The minimum direct gap, effective hole mass and volume per atom of 9 crystals that contain germanium were computed at the PBE level with VASP. The table below collects the results.

```json
[
  {"crystal": "Zn2GeP2I2", "structure": "C2", "minimum direct gap (eV)": 0.936, "hole mass (mₑ)": 0.7, "volume per atom (Å³)": 28.379},
  {"crystal": "Si5Ge", "structure": "Cmc2_1", "minimum direct gap (eV)": 0.532, "hole mass (mₑ)": 0.3, "volume per atom (Å³)": 22.453},
  {"crystal": "Si5Ge3", "structure": "Cm", "minimum direct gap (eV)": 0.382, "hole mass (mₑ)": 0.2, "volume per atom (Å³)": 21.643},
  {"crystal": "Si5Ge2", "structure": "Imma", "minimum direct gap (eV)": 0.401, "hole mass (mₑ)": 0.2, "volume per atom (Å³)": 21.293},
  {"crystal": "Si2GePbO8", "structure": "P3", "minimum direct gap (eV)": 1.796, "hole mass (mₑ)": 3.2, "volume per atom (Å³)": 18.771},
  {"crystal": "MgGePN", "structure": "P3m1", "minimum direct gap (eV)": 1.790, "hole mass (mₑ)": 0.3, "volume per atom (Å³)": 17.297},
  {"crystal": "ZrSiGeN4", "structure": "Pm", "minimum direct gap (eV)": 1.945, "hole mass (mₑ)": 1.6, "volume per atom (Å³)": 13.451},
  {"crystal": "Zr3GeO8", "structure": "I-42m", "minimum direct gap (eV)": 4.159, "hole mass (mₑ)": 2.0, "volume per atom (Å³)": 11.242},
  {"crystal": "HfGe3O8", "structure": "P2/m", "minimum direct gap (eV)": 1.294, "hole mass (mₑ)": 1.6, "volume per atom (Å³)": 10.485}
]
```

At 28.379 Å³, Zn2GeP2I2 showed the largest volume per atom of the table. HfGe3O8 showed the smallest volume per atom, at 10.485 Å³. A larger volume per atom generally went together with a smaller minimum direct gap.

Against this tendency, the minimum direct gap of Zn2GeP2I2 (0.936 eV) was larger than that of Si5Ge3 (0.382 eV), even though its volume per atom was larger (28.379 Å³ against 21.643 Å³). Of the entries, 3 contain oxygen. Their mean volume per atom was 13.499 Å³, compared with 20.753 Å³ for the others.